We calculated the mean nearest-neighbour distance and longitudinal speed of sound of 13 crystals of space group P-6 with SevenNet-0, using SevenNet, and collected the results in the table below.

```
crystal,mean nearest-neighbour distance (Å),longitudinal speed of sound (km/s)
TiTaVN3,2.0329,6.53
TaNbVN3,2.0857,5.97
Ta2NbN3,2.0932,5.79
HfWN2,2.1336,4.75
TaNbC2,2.1366,6.33
Fe6SiGeB,2.2433,5.77
Co3W3Si2Ge,2.3894,5.20
Ti3Co3Si2Ge,2.4254,6.13
Ta3Co3SiGe2,2.4467,4.51
Hf3Co3SiGe2,2.5153,4.57
NaY3TeSeS3,2.6549,3.63
Ca3Ag3AsP2,2.7822,4.28
LuSc7Te,3.0762,4.21
```

Of all entries, LuSc7Te has the largest mean nearest-neighbour distance (3.0762 Å) and TiTaVN3 the smallest mean nearest-neighbour distance (2.0329 Å). On the whole, the mean nearest-neighbour distance drops as the longitudinal speed of sound rises, though not in every case. Compare Ti3Co3Si2Ge and HfWN2. The longitudinal speed of sound is 6.13 km/s for Ti3Co3Si2Ge and 4.75 km/s for HfWN2, so Ti3Co3Si2Ge has the higher longitudinal speed of sound. Still, its mean nearest-neighbour distance of 2.4254 Å is larger than the 2.1336 Å of HfWN2.